# Density and band gap of crystals that contain tellurium

The density and band gap listed here for 19 crystals that contain tellurium are calculated values (LDA, GPAW).

| crystal | structure | density (g/cm³) | band gap (eV) |
|---|---|---|---|
| VTe2 | CdI2 type | 7.48 | 0.00 |
| Na2Au2TeSe | P4mm | 8.18 | 0.00 |
| Hg4TeO7 | F-43m | 8.69 | 0.00 |
| InAuTe2 | P3m1 | 7.43 | 0.00 |
| GaTe | P6_3/mmc | 5.70 | 0.00 |
| MoTeSe2C2 | P2/m | 5.57 | 0.00 |
| Ge3TeSeS | P3m1 | 5.83 | 0.26 |
| Pb2TeSe | R-3m | 8.67 | 0.27 |
| ZnPbTeSe | P3m1 | 6.61 | 0.29 |
| GePbTeSe | R3m | 7.65 | 0.32 |
| MoTeS | P6_3mc | 7.12 | 0.35 |
| Zn4TeSeS2 | P3m1 | 5.21 | 0.35 |
| Zn8Cd2Te3Se4S3 | Pm | 5.57 | 0.58 |
| Zn4TeSe2S | Pm | 5.49 | 0.71 |
| BiTeCl | P6_3mc | 6.71 | 0.96 |
| MgZnCd2Te4 | I-4 | 5.54 | 1.21 |
| Mg3HgTe4 | P-43m | 5.01 | 1.23 |
| Cs2Te | P6_3/mmc | 5.05 | 1.75 |
| Be3Te2S | Cc | 4.67 | 1.80 |

On the whole, the density is lower for crystals whose band gap is larger. Not every pair fits. Although the band gap of GePbTeSe is larger than that of GaTe (0.32 eV, 0.00 eV), its density, 7.65 g/cm³, is higher than the 5.70 g/cm³ of GaTe.